Results: formation energy, mean nearest-neighbour distance, density and density of states near the Fermi level for crystals of space group R-3m

For 18 crystals of space group R-3m I calculated the formation energy, mean nearest-neighbour distance, density and density of states near the Fermi level with rVV10, using the unnamed code. The results are in the table.

| crystal | formation energy (eV/atom) | mean nearest-neighbour distance (Å) | density (g/cm³) | DOS within 0.2 eV of the Fermi level (states/eV per atom) |
|---|---|---|---|---|
| AlAuBr4 | −0.60 | 2.7709 | 5.69 | 1.01 |
| Zr2AlRh4Pb | −0.71 | 2.6798 | 9.82 | 0.65 |
| Hg2SeS | −0.06 | 2.8473 | 9.04 | 0.53 |
| Ge2Pb3 | 0.20 | 3.2269 | 8.98 | 0.53 |
| Ga2GeTe2Se2 | −0.09 | 2.7365 | 5.76 | 0.50 |
| In3Ge2 | 0.17 | 3.1912 | 6.46 | 0.49 |
| Zr2AlRh4Sb | −0.78 | 2.6807 | 8.98 | 0.46 |
| Zr2AlRh4Bi | −0.71 | 2.6770 | 9.68 | 0.45 |
| Ga3Ge2 | 0.15 | 3.0404 | 5.81 | 0.45 |
| Ga2Te2Se | −0.20 | 2.7961 | 5.97 | 0.41 |
| Ga2TeSe2 | −0.30 | 2.6544 | 5.69 | 0.32 |
| TiSe2 | −1.07 | 2.5835 | 4.92 | 0.31 |
| Sb2P2S3 | 0.10 | 2.6709 | 4.29 | 0.26 |
| Sn2C3 | 1.05 | 1.9112 | 6.07 | 0.25 |
| GeSb2Se4 | −0.04 | 2.8353 | 5.76 | 0.23 |
| Si2C3 | 0.50 | 1.7515 | 2.99 | 0.20 |
| Ge2C3 | 0.71 | 1.7902 | 5.19 | 0.16 |
| Sb2As2S3 | −0.09 | 2.7060 | 4.77 | 0.16 |

As a rule in this table, a higher density of states near the Fermi level goes together with a higher density. AlAuBr4 and Zr2AlRh4Bi go against this. AlAuBr4 has the higher density of states near the Fermi level of the two, 1.01 states/eV per atom compared with 0.45 states/eV per atom, but its density, 5.69 g/cm³, is lower than the 9.68 g/cm³ of Zr2AlRh4Bi.